# Crystals that contain ruthenium: calculated maximum atomic spin moments

For 12 crystals that contain ruthenium, the maximum atomic spin moments given below were calculated with LDA using Quantum ESPRESSO. Each crystal structure had been relaxed with PBE beforehand. The formula alone fixes the mean atomic mass, so this column is not a calculated result.

| crystal | structure | max. spin moment of an atom (μB) | mean atomic mass (u) |
|---|---|---|---|
| TiRuGe2O8 | Imm2 | 0.8 | 35.2 |
| TiRuO4 | Cmmm | 0.5 | 35.5 |
| Sr3NbRu2O9 | Cmmm | 0.5 | 46.8 |
| Sr2LaRuO6 | R-3 | 1.5 | 51.1 |
| CaRu2PbO6 | I-42m | 0.6 | 54.5 |
| Ba2NbRuO6 | P4/mmm | 0.6 | 56.5 |
| NbRuPb2O6 | I4/m | 0.5 | 70.4 |
| NbRuPb2O6 | P4/mbm | 0.4 | 70.4 |
| RuWCN | Pmm2 | 0.0 | 77.7 |
| CoRu | C2/m | 0.9 | 80.0 |
| NiPt2RuSi4 | Pm | 0.0 | 82.8 |
| MnCoPtRu | P4mm | 3.1 | 102.5 |

In this table, the maximum atomic spin moment and the mean atomic mass show no clear relation.